For 10 crystals of space group F-43m, we calculated the Fermi velocities with r2SCAN, using VASP 6.6.1. The results are given below. Structural relaxation had been carried out with PBEsol before the present calculations. The mean atomic mass follows from the formula alone and does not depend on the calculations.

<table>
<tr><th>crystal</th><th>mean Fermi velocity (×10⁵ m/s)</th><th>mean atomic mass (u)</th></tr>
<tr><td>LiBeCuIr</td><td>9.129</td><td>67.9</td></tr>
<tr><td>GaCu2Ag</td><td>12.732</td><td>76.2</td></tr>
<tr><td>LuScGaAu</td><td>4.962</td><td>121.7</td></tr>
<tr><td>AlCu2Ru</td><td>5.424</td><td>63.8</td></tr>
<tr><td>CaLiPb2</td><td>6.585</td><td>115.4</td></tr>
<tr><td>ZnNiAuPt</td><td>4.948</td><td>129.0</td></tr>
<tr><td>TiCoNiRu</td><td>2.239</td><td>66.6</td></tr>
<tr><td>InCu2Ag</td><td>13.503</td><td>87.4</td></tr>
<tr><td>ZnNiCuAu</td><td>7.860</td><td>96.1</td></tr>
<tr><td>AlCu2Ag</td><td>12.974</td><td>65.5</td></tr>
</table>

No systematic trend connects the Fermi velocity with the mean atomic mass in the table. The Fermi velocity is highest for InCu2Ag (13.503 ×10⁵ m/s) and lowest for TiCoNiRu (2.239 ×10⁵ m/s).

Along the series AlCu2Ag 12.974 ×10⁵ m/s, GaCu2Ag 12.732 ×10⁵ m/s, InCu2Ag 13.503 ×10⁵ m/s, the Fermi velocity changes direction as the element moves down its group. Crystals that contain silver, 3 in number, have a mean Fermi velocity of 13.070 ×10⁵ m/s, whereas the others have one of 5.878 ×10⁵ m/s.